## Crystals of space group P6_222 compared by density, lattice parameter a and formation energy

The table lists density, lattice parameter a and formation energy for 6 crystals of space group P6_222, calculated at the revTPSS level with VASP 6.6.1.

| crystal | density (g/cm³) | a (Å) | formation energy (eV/atom) |
|---|---|---|---|
| WSi2 | 10.1 | 4.56 | -0.440 |
| WAs2 | 11.7 | 4.69 | 0.293 |
| WGe2 | 12.3 | 4.77 | -0.027 |
| Al2W | 8.7 | 4.82 | 0.009 |
| GeO2 | 3.5 | 5.35 | -1.591 |
| TiO2 | 2.2 | 5.76 | -2.902 |

Crystals with a larger lattice parameter a mostly have a lower density. Counter to this, the density of WGe2 (12.3 g/cm³) is higher than that of WSi2 (10.1 g/cm³), although WGe2 has the larger lattice parameter a (4.77 Å against 4.56 Å). WGe2 has the highest density (12.3 g/cm³), TiO2 the lowest (2.2 g/cm³).